A comparison of band gaps across crystals that contain lithium

This table collects calculated band gaps for 11 crystals that contain lithium. The calculations were carried out in Quantum ESPRESSO with LDA. The crystal structures had already been relaxed with PBEsol before these calculations were done. Unlike the other columns, the mean atomic mass comes straight from the formula rather than from the calculations.

```
crystal       structure  mean atomic mass (u)  band gap (eV)
LiYSi             P-62m                    41            0.0
Na5LiTe6          P-62m                    74            0.0
LiW2O4           spinel                    63            0.0
LiInTe2           I-42d                    94            1.4
LiMnCl3             R-3                    34            1.6
Li2SnO3          Cmc2_1                    30            2.1
Li2MgTa2O7       I4/mmm                    43            2.1
NaLiTiMoO6           R3                    27            2.4
Li2CdSiS4         I-42m                    35            2.4
Li12MoTeN8        P-4m2                    19            2.7
Li4H8Br3ClO4         Pm                    19            4.4
```

On the whole, crystals with a higher mean atomic mass have a smaller band gap, although the pattern is not perfect. LiInTe2 goes against this. Its mean atomic mass is higher than that of LiYSi (94 u against 41 u), yet its band gap is larger (1.4 eV against 0.0 eV). Band gaps calculated with LDA are usually smaller than measured ones.